This report covers 13 crystals of space group P4/mmm. Their elastic constant C44 and static permittivity were obtained from PBEsol calculations carried out in VASP and are given in the following table.

| crystal | C44 (GPa) | static relative permittivity |
|---|---|---|
| K2AlF5 | 12.04 | 6 |
| CaLi4Se2I2 | 10.32 | 11 |
| Mg3ZnO4 | 126.58 | 13 |
| Ba2TaGaO6 | 108.40 | 48 |
| Li4BN2Cl | 1.37 | 5 |
| CsRbI2 | 6.60 | 9 |
| LiAgCl2 | 11.00 | 38 |
| NaLiH2 | 30.00 | 74 |
| Rb2PdBr4 | 6.91 | 5 |
| Rb2PtCl4 | 7.93 | 5 |
| NaAgCl2 | 9.74 | 9 |
| RbHf2GaO6 | 49.74 | 24 |
| K2PdCl4 | 7.46 | 5 |

A higher elastic constant C44 is, for the most part, accompanied by a higher static permittivity. Mg3ZnO4 and NaLiH2 form an exception: the higher elastic constant C44 belongs to Mg3ZnO4 (126.58 GPa, compared with 30.00 GPa), whereas its static permittivity (13) is lower than that of NaLiH2 (74).